Calculations with PBE in VASP gave the effective electron mass, mean nearest-neighbour distance and effective hole mass of the 11 sheets that contain antimony listed here.

```
crystal         electron mass (mₑ)  mean nearest-neighbour distance (Å)  hole mass (mₑ)
ScGeSbTe4                     0.43                                2.909             0.3
GaSbSe3                       0.33                                2.704             0.4
ScSbTe3                       0.28                                2.941             0.5
SbI3                          0.50                                3.058             1.7
BiSbSeS2                      0.15                                2.774             1.8
Ge2SnSb6Te6Se6                0.10                                2.884             0.6
GaBi2SbTe6                    0.14                                2.956             0.5
Bi3Sb3Se8S                    0.12                                2.838             1.0
ScSbSe3                       0.20                                2.743             0.4
InSbSe3                       0.15                                2.793             0.4
Bi3SbTe3S3                    0.11                                2.921             0.3
```

The largest effective electron mass was calculated for SbI3, at 0.50 mₑ, and the smallest effective electron mass for Ge2SnSb6Te6Se6, at 0.10 mₑ. Between the effective hole mass and the effective electron mass, the table revealed no consistent tendency. Averaged over the 4 crystals that contain bismuth, the effective electron mass was 0.13 mₑ, and over the rest 0.28 mₑ.